Table of density and volume per atom for crystals that contain iron

The table below lists the density and volume per atom of 19 crystals that contain iron, all calculated with MACE-MPA-0 in MACE.

| crystal | density (g/cm³) | volume per atom (Å³) |
|---|---|---|
| Fe2PtSi (F-43m) | 10.8 | 12.87 |
| Fe3CoB4 (Pmn2_1) | 7.2 | 7.75 |
| VFeAs2 (Pmn2_1) | 7.3 | 14.54 |
| Fe3Ni (Cu3Au type) | 8.1 | 11.58 |
| Fe3Co2Ni (P4/mmm) | 8.1 | 11.71 |
| Fe2CoNi (Cmmm) | 8.3 | 11.46 |
| CdFeTe2 (P-4m2) | 5.4 | 32.37 |
| AlFe2O4 (spinel) | 4.5 | 10.74 |
| FeAg (R-3m) | 9.0 | 15.12 |
| KFeF3 (cubic perovskite) | 3.4 | 14.96 |
| FePd3B4 (Cm) | 8.5 | 10.23 |
| LiFeAs2O7 (C2) | 4.0 | 12.26 |
| Sr2NbFeO6 (P4/mmm) | 5.3 | 13.22 |
| Fe3MoGe4 (R3) | 8.5 | 13.56 |
| TaFeP (Pnma) | 11.7 | 12.70 |
| FeCoB (Cm) | 7.9 | 8.83 |
| FeNi (R-3m) | 8.3 | 11.43 |
| Fe3HgC (Pm-3m) | 10.7 | 11.79 |
| Fe9Pd2Pt (P4/mmm) | 9.7 | 13.03 |

The density is highest for TaFeP, at 11.7 g/cm³, and lowest for KFeF3, at 3.4 g/cm³. Knowing the density of a crystal here tells you little about its volume per atom, since the two show no clear connection. Dividing the mean atomic mass by the volume per atom gives the density. For masses in u and volumes in Å³, the conversion factor to g/cm³ is 1.6605. A mean density of 4.6 g/cm³ is found for the 3 crystals that contain oxygen, against 8.3 g/cm³ for all the others.